Crystals that contain germanium: formation energy, Poisson's ratio and elastic constant C44

The table lists the formation energy, Poisson's ratio and elastic constant C44 of 8 crystals that contain germanium, calculated with r2SCAN in VASP 6.6.1. The mean atomic mass does not come from the calculations. It follows directly from the formula.

| crystal | structure | formation energy (eV/atom) | Poisson's ratio | mean atomic mass (u) | C44 (GPa) |
|---|---|---|---|---|---|
| GeSn | P3m1 | 0.0943 | 0.254 | 96 | 27.65 |
| SiGe7 | P-43m | 0.0066 | 0.195 | 67 | 70.18 |
| CdGeP2 | I-42d | -0.1621 | 0.276 | 62 | 52.93 |
| MnCo2Ge | Heusler | -0.3079 | 0.284 | 61 | 140.08 |
| ZrMnIrGe | F-43m | -0.3769 | 0.321 | 103 | 81.14 |
| PbGeO3 | cubic perovskite | -1.5198 | 0.243 | 66 | 156.76 |
| Zr2SiGeO8 | I-4m2 | -3.1414 | 0.305 | 34 | 97.83 |
| ZrHfSiGeO8 | I-4m2 | -3.1683 | 0.303 | 42 | 100.97 |

Crystals with a higher elastic constant C44 mostly have a lower formation energy. Compare MnCo2Ge and Zr2SiGeO8. The elastic constant C44 of MnCo2Ge is higher, 140.08 GPa against 97.83 GPa, yet its formation energy of -0.3079 eV/atom is higher than the -3.1414 eV/atom of Zr2SiGeO8. We see a further exception in PbGeO3 versus ZrHfSiGeO8. The elastic constant C44 of PbGeO3 is higher (156.76 GPa against 100.97 GPa for ZrHfSiGeO8), and still the formation energy of PbGeO3 is higher, at -1.5198 eV/atom against -3.1683 eV/atom. PbGeO3 tops the table in elastic constant C44 with 156.76 GPa. GeSn sits at the bottom with 27.65 GPa.